# Aluminium-doped crystals: calculated change in volume per atom and substitution energy

Here we give the change in volume per atom and substitution energy for 12 aluminium-doped crystals. These are calculated values, obtained with PBE in GPAW.

```
crystal	crystal structure	defect	change in volume (%)	substitution energy (eV)
BN	wurtzite	Al-doped, cell of 48 atoms	2.99	2.23
SiGeO4	P-42_1m	Al-doped, cell of 24 atoms	1.89	0.65
HfSiC2	P3m1	Al-doped, cell of 32 atoms	1.14	0.93
Si5SnC6	Cm	Al-doped, cell of 48 atoms	-1.16	-0.91
Ge	P6_3/mmc	Al-doped, cell of 32 atoms	0.10	0.26
GeSn	zinc blende	Al-doped, cell of 32 atoms	-1.38	0.07
GaBAs2	R3m	Al-doped, cell of 28 atoms	-0.09	-0.22
Si3Ge	P3m1	Al-doped, −1.5% biaxial strain in the (0001) plane, cell of 36 atoms	0.51	0.60
Si4Ge3C	P-43m	Al-doped, cell of 32 atoms	0.51	-0.04
SiGe6Sn	P3m1	Al-doped, cell of 32 atoms	0.30	-0.02
SiGe	Cm	Al-doped, cell of 24 atoms	1.17	0.55
MgGeN2	P3m1	Al-doped, cell of 36 atoms	-0.60	-1.51
```

Of all the crystals in the table, Al-doped BN has the largest change in volume per atom (2.99 %) and Al-doped GeSn has the smallest change in volume per atom (-1.38 %). Sorting the table by change in volume per atom shows the substitution energy mostly increasing along with it. The trend has exceptions. Al-doped GaBAs2 has a larger change in volume per atom than Al-doped GeSn (-0.09 % against -1.38 %), yet its substitution energy, -0.22 eV, is lower than that of Al-doped GeSn, 0.07 eV. The same kind of exception appears for Al-doped Si4Ge3C and Al-doped Ge. With 0.51 %, Al-doped Si4Ge3C has a larger change in volume per atom than Al-doped Ge, which has 0.10 %. Even so, the substitution energy of Al-doped Si4Ge3C (-0.04 eV) is lower than that of Al-doped Ge (0.26 eV). Among the crystals that contain tin, 3 in number, the mean change in volume per atom is -0.75 %, against 0.85 % among the others.

We treat the defects as neutral, with energies for atoms exchanged with the pure elements.